Calculated formation energy, band gap and mean nearest-neighbour distance of crystals that contain bismuth

For 21 crystals that contain bismuth, the formation energy, band gap and mean nearest-neighbour distance were calculated with CP2K at the optB88-vdW level and are given in the table.

```
crystal,structure,formation energy (eV/atom),band gap (eV),mean nearest-neighbour distance (Å)
Cs2LiBiCl6,Fm-3m,-1.89,3.5,2.8291
KBiS2,R-3m,-1.01,1.4,2.9693
CsBiS2,R-3m,-0.94,1.2,3.0477
Al6BiSb5,P-4m2,-0.24,1.0,2.7104
AuBiCl4,C2/m,-0.75,0.9,2.7362
GeBi2Te4,R3m,-0.20,0.4,3.0824
SnBiSbTe4,R3m,-0.23,0.4,3.1537
GeSnBi2Te5,R3m,-0.21,0.3,3.0638
Bi3SbSe4S2,Cm,-0.40,0.2,2.8681
Bi3SbTe2Se2S2,Cm,-0.37,0.2,2.9123
Ba3SrBi2,Immm,-0.86,0.0,3.6315
GeBiSbS4,R3m,-0.13,0.0,2.6229
Sc2AlBi3,P-6m2,-0.33,0.0,3.0246
Al6GaBiAs6,R3m,-0.48,0.0,2.5008
AlInBiAs,P3m1,-0.14,0.0,2.6199
In6BiSb5,P-4m2,-0.08,0.0,2.8973
AuBi,NiAs type,0.00,0.0,2.9423
NbBiTe4,Imma,-0.21,0.0,2.9024
NaBi,P4/mmm,-0.32,0.0,3.4671
HgSiBiN,P3m1,0.46,0.0,2.1441
AlGa5BiAs5,P3m1,-0.27,0.0,2.5278
```

The mean nearest-neighbour distance ranges from 2.1441 Å for HgSiBiN to 3.6315 Å for Ba3SrBi2. Comparing the formation energy with the mean nearest-neighbour distance for these crystals gives no clear relation.